### Density of states near the Fermi level, density, volume per atom and Fermi velocity for a set of crystals that contain nickel

The table lists 7 crystals that contain nickel together with their density of states near the Fermi level, density, volume per atom and Fermi velocity, calculated with WC in SIESTA 5.4.2.

```
crystal  structure  DOS within 0.2 eV of the Fermi level (states/eV per atom)  density (g/cm³)  volume per atom (Å³)  mean Fermi velocity (×10⁵ m/s)
NiPd          R-3m                                                       1.59           10.713                  12.8                            2.90
NiAg2Sn      F-43m                                                       0.44            9.876                  16.5                            7.56
NiCu2Ag       R-3m                                                       0.54            9.729                  12.5                            5.40
Ni2CuSn      F-43m                                                       0.55            9.658                  12.9                            6.18
NiCuSb2      P-3m1                                                       0.38            8.384                  18.1                            7.23
Ti2NiMo     P4/mmm                                                       0.93            7.244                  14.3                            2.94
AlNi     CsCl type                                                       0.41            6.000                  11.9                            7.38
```

A higher Fermi velocity goes, as a rule, with a lower density of states near the Fermi level. An exception is NiAg2Sn compared with NiCuSb2. Although NiAg2Sn has the higher Fermi velocity, 7.56 ×10⁵ m/s against 7.23 ×10⁵ m/s, its density of states near the Fermi level of 0.44 states/eV per atom is higher than the 0.38 states/eV per atom of NiCuSb2. A similar Fermi velocity does not imply a similar density of states near the Fermi level. For NiPd and Ti2NiMo the Fermi velocity is 2.90 ×10⁵ m/s and 2.94 ×10⁵ m/s, while the density of states near the Fermi level is 1.59 states/eV per atom and 0.93 states/eV per atom. With respect to the density of states near the Fermi level, the extremes are NiPd at 1.59 states/eV per atom and NiCuSb2 at 0.38 states/eV per atom.